## Calculated volume per atom, formation energy and maximum atomic spin moment of crystals that contain arsenic

The volume per atom, formation energy and maximum atomic spin moment listed here for 13 crystals that contain arsenic are calculated values (PBE, VASP). Unlike the other columns, the mean atomic mass is fixed by the formula alone.

| crystal | volume per atom (Å³) | mean atomic mass (u) | formation energy (eV/atom) | max. spin moment of an atom (μB) |
|---|---|---|---|---|
| Cr2NiAsC (Amm2) | 11.27 | 50 | -0.066 | 1.24 |
| Ni2CuAs (P-3c1) | 12.51 | 64 | -0.080 | 0.00 |
| ScCo6As4 (P-6m2) | 13.03 | 63 | -0.436 | 0.29 |
| ZnCr5As3 (P-3c1) | 13.69 | 61 | 0.080 | 2.34 |
| BaCo6As4 (P-6m2) | 14.25 | 72 | -0.223 | 0.03 |
| Co2Ag2As (Cccm) | 15.01 | 82 | 0.213 | 1.27 |
| ZrFeAs (Pnma) | 15.32 | 74 | -0.775 | 0.55 |
| Ti5NiAs2 (I4/mcm) | 15.36 | 56 | -0.704 | 0.00 |
| Ti4MnAs (P4/mcc) | 16.15 | 54 | -0.373 | 0.00 |
| La2Mn3Cu9As7 (Pm) | 16.44 | 73 | -0.350 | 3.85 |
| TiCo2As12 (C2/c) | 18.50 | 71 | -0.219 | 0.00 |
| InCo2AgAs7 (P2_1/m) | 20.52 | 79 | 0.054 | 0.00 |
| Na8MnAs4 (Fd-3m) | 24.98 | 41 | -0.394 | 2.89 |

If the table is split, the 3 crystals that contain manganese come to a mean maximum atomic spin moment of 2.25 μB, the rest to 0.57 μB. The table shows no clear relation between maximum atomic spin moment and formation energy. Volumes from PBE are usually slightly larger than measured ones, which makes the densities slightly too low.